**Summary of density of states near the Fermi level and Fermi velocity for crystals of space group R3m**

The density of states near the Fermi level and Fermi velocity of 12 crystals of space group R3m were calculated with SIESTA 5.4.2 at the vdW-DF-C09 level and are collected in the table. The mean atomic mass follows from the formula alone and needs no calculation.

```
crystal  DOS within 0.2 eV of the Fermi level (states/eV per atom)  mean Fermi velocity (×10⁵ m/s)  mean atomic mass (u)
NbTeS                                                         1.09                           1.945                    84
NbSeS                                                         0.92                           2.236                    68
CoPdSeO                                                       0.83                           1.783                    65
SrTiO2                                                        0.61                           2.370                    42
HfTiC                                                         0.57                           3.293                    79
WC                                                            0.42                           4.515                    98
AlSbAsP                                                       0.40                           8.771                    64
SnSeS                                                         0.36                           6.080                    77
InBSbAs                                                       0.34                           8.956                    81
SiPbSb2                                                       0.31                           5.212                   120
In2AsN                                                        0.18                           3.906                    80
SiPbAs2                                                       0.15                           3.739                    96
```

Of these crystals, InBSbAs has the highest Fermi velocity, at 8.956 ×10⁵ m/s, whilst CoPdSeO has the lowest Fermi velocity, at 1.783 ×10⁵ m/s. On the whole, the density of states near the Fermi level is lower where the Fermi velocity is higher. One exception is AlSbAsP, whose Fermi velocity of 8.771 ×10⁵ m/s is higher than the 3.739 ×10⁵ m/s of SiPbAs2, whilst its density of states near the Fermi level, 0.40 states/eV per atom, is higher than 0.15 states/eV per atom. Of the crystals listed, 3 contain antimony. Their mean Fermi velocity is 7.646 ×10⁵ m/s, compared with 3.319 ×10⁵ m/s for the rest.